Films with (010) faces that contain hydrogen: band gap and surface energy

Listed below are 9 films with (010) faces that contain hydrogen with their band gap and surface energy, as calculated with PBEsol in Quantum ESPRESSO.

```
crystal,crystal structure,film,band gap (eV),surface energy (J/m²)
TaVH(010),Cm,8.1 Å,0.000,2.9
NaLiH4N2(010),Fdd2,10.5 Å,2.324,0.2
BaH2(010),Pnma,8.2 Å,2.479,0.5
NaHO(010),P2_1/m,10.1 Å,2.631,0.4
NaAgH2F4(010),C2/m,5.3 Å,2.884,0.2
GaHO2(010),Pnma,6.0 Å,2.976,1.1
AlH3(010),Pnnm,3.7 Å,3.071,0.5
KHS(010),P2_1/m,9.7 Å,3.151,0.2
CaH2(010),Pnma,3.5 Å,3.213,0.7
```

In these data, the surface energy did not follow the band gap in any recognisable way. Of the crystals listed, CaH2(010) had the largest band gap, 3.213 eV, and TaVH(010) had the smallest band gap, 0.000 eV.